Below are 15 point defects in crystals that contain oxygen. Their maximum gap near the Fermi level and distance to the site's neighbours come from PBEsol calculations carried out in the unnamed code.

```
crystal     crystal structure                      defect  max. gap near the Fermi level (eV)  mean distance to neighbours (Å)
La2O3                   P-3m1  Br-doped, cell of 45 atoms                                 3.4                           2.8107
Ta2O5                    Pmmn                    12.5% Sb                                 2.2                           1.9855
CuScO2               P6_3/mmc                     6.25% P                                 1.4                           2.1324
TiO2                     Pnma  Nb-doped, cell of 24 atoms                                 2.8                           1.9226
Nb2O5                    C2/c  Cl-doped, cell of 28 atoms                                 2.4                           2.4442
BaGeB2O6                  R-3  Al-doped, cell of 70 atoms                                 4.0                           1.8921
SrHfTiPbO6               Pmm2  Zr-doped, cell of 40 atoms                                 2.4                           2.0778
CaAl2O4                P2_1/m  Hg-doped, cell of 56 atoms                                 3.2                           2.1499
SrTiO3                 I4/mcm  Te-doped, cell of 40 atoms                                 0.9                           2.1012
MgWO4                    P2/c   S-doped, cell of 24 atoms                                 2.3                           2.1747
TiNi4SiO8               F-43m  Ga-doped, cell of 28 atoms                                 0.8                           1.9974
Hf3TiO8                 P-43m  Sb-doped, cell of 48 atoms                                 2.6                           2.0240
CsIO3                     R3m   P-doped, cell of 45 atoms                                 1.3                           2.3700
ZnGaNO                 Pca2_1  Ge-doped, cell of 32 atoms                                 1.2                           1.8665
ZnAl2O4                spinel                      25% Se                                 1.7                           2.1507
```

Knowing the maximum gap near the Fermi level of a crystal in this table says little about its distance to the site's neighbours. Br-doped La2O3 has the largest distance to the site's neighbours in the table, 2.8107 Å, and Ge-doped ZnGaNO the smallest, 1.8665 Å.